**Table of crystals that contain tellurium with density, mean nearest-neighbour distance and Fermi velocity**

For 6 crystals that contain tellurium I calculated the density, mean nearest-neighbour distance and Fermi velocity with PBE, using GPAW 26.7.0, and collected the results in the table below.

```
crystal	structure	density (g/cm³)	mean nearest-neighbour distance (Å)	mean Fermi velocity (×10⁵ m/s)
HgSnTeSe	P4/mmm	7.7	3.00	6.312
ZrTe	WC type	7.5	2.92	2.732
AgTe2Se	I4/mmm	7.0	2.91	8.942
TiTe2	CdI2 type	6.0	2.78	4.044
BeTe	rock salt	5.9	2.68	6.770
Ni2TeS	P-6m2	7.2	2.50	3.856
```

The density ranges from 5.9 g/cm³ for BeTe up to 7.7 g/cm³ for HgSnTeSe. Looking down the columns, crystals with a higher density usually also show a larger mean nearest-neighbour distance. Ni2TeS and TiTe2 go against the trend. The density is higher for Ni2TeS (7.2 g/cm³ versus 6.0 g/cm³), but the mean nearest-neighbour distance of Ni2TeS (2.50 Å) is smaller than that of TiTe2 (2.78 Å). As a rule, PBE overestimates volumes slightly, so the densities come out slightly low.